**Computed maximum zone-centre phonon frequency without LO shift, electronic permittivity and static permittivity for crystals of two elements**

Let me start with what is in the table: 8 crystals of two elements and their maximum zone-centre phonon frequency without LO shift, electronic permittivity and static permittivity, each value from a VASP calculation with PBE+D4.

| crystal | structure | max. phonon at Γ, no LO shift (cm⁻¹) | electronic relative permittivity | static relative permittivity |
|---|---|---|---|---|
| AlN | zinc blende | 658 | 4.574 | 8.4 |
| AlN | wurtzite | 727 | 4.496 | 8.5 |
| NaH | rock salt | 530 | 3.119 | 9.2 |
| MgBr2 | CdI2 type | 302 | 3.393 | 6.2 |
| MgI2 | CdI2 type | 265 | 4.340 | 7.5 |
| SrF2 | fluorite | 279 | 2.227 | 7.3 |
| MgCl2 | CdI2 type | 348 | 2.849 | 5.4 |
| BN | zinc blende | 1046 | 4.599 | 6.9 |

Of all the crystals here, BN gives the highest maximum zone-centre phonon frequency without LO shift, 1046 cm⁻¹, and MgI2 the lowest maximum zone-centre phonon frequency without LO shift, 265 cm⁻¹. As a rough rule in this table, a higher electronic permittivity goes along with a higher maximum zone-centre phonon frequency without LO shift, with some exceptions.

Not every pair fits. With 4.340, MgI2 has a higher electronic permittivity than MgCl2 (2.849), and still its maximum zone-centre phonon frequency without LO shift of 265 cm⁻¹ is lower than that of MgCl2, 348 cm⁻¹. Look at AlN (zinc blende) and BN. Their electronic permittivity is nearly the same (4.574, 4.599), but the maximum zone-centre phonon frequency without LO shift is not: 658 cm⁻¹ for AlN (zinc blende), 1046 cm⁻¹ for BN.